Using MS2 in VASP 6.6.1, we computed the formation energy and density of 12 crystals that contain platinum. The table summarizes these results.

| crystal | formation energy (eV/atom) | density (g/cm³) |
|---|---|---|
| Pt3Sn (Cu3Au type) | -0.453 | 18.38 |
| ZnPt (P4/mmm) | -0.570 | 15.58 |
| Pt2SiGe (P4mm) | -0.455 | 13.63 |
| HfPtRuSi2 (I-4m2) | -0.719 | 11.62 |
| AlCuAgPt (F-43m) | -0.311 | 11.36 |
| In2Pt (antifluorite) | -0.509 | 10.96 |
| PtSn2 (fluorite) | -0.540 | 10.82 |
| ZrPtRuSi2 (I-4m2) | -0.819 | 9.58 |
| Al3Ni2Pt (P4/mmm) | -0.747 | 8.68 |
| Al2Pt (antifluorite) | -0.860 | 8.08 |
| Cs2PtGe2 (P-3m1) | -0.018 | 4.47 |
| Cs2PtSi2 (P-3m1) | 0.111 | 3.87 |

We find no clear trend between the formation energy and the density. The density spans from 3.87 g/cm³ for Cs2PtSi2 to 18.38 g/cm³ for Pt3Sn.